We calculated the minimum direct gap and effective electron mass of 9 crystals that contain lanthanum. The calculations used PBEsol and were run in GPAW 26.7.0. The formula alone gives the mean atomic mass. No calculation was needed for it.

\begin{tabular}{lrrrr}
\hline
crystal & structure & minimum direct gap (eV) & electron mass (mₑ) & mean atomic mass (u) \\
\hline
La2YAlO6 & P4/mmm & 1.7 & 0.63 & 49 \\
Ba2LaAg5S6 & C2/m & 1.4 & 0.54 & 82 \\
LaTlS2 & R-3m & 2.3 & 1.07 & 102 \\
LaScO3 & P-3m1 & 2.9 & 1.66 & 46 \\
LaLuO3 & P2\_1/m & 4.0 & 1.35 & 72 \\
La2TiGeO7 & Cmc2\_1 & 2.7 & 2.83 & 46 \\
La4LuYO9 & Cm & 3.9 & 1.31 & 64 \\
LaYO3 & Pnma & 4.5 & 2.04 & 55 \\
LaScSi2O7 & C2 & 4.9 & 2.07 & 32 \\
\hline
\end{tabular}

La2TiGeO7 has the largest effective electron mass in the table, 2.83 mₑ. Ba2LaAg5S6 has the smallest, 0.54 mₑ. The effective electron mass and the mean atomic mass tend to move in opposite directions. A larger effective electron mass usually comes with a lower mean atomic mass. An exception to the trend: LaLuO3 has a larger effective electron mass than La2YAlO6 (1.35 mₑ against 0.63 mₑ), but a higher mean atomic mass (72 u against 49 u).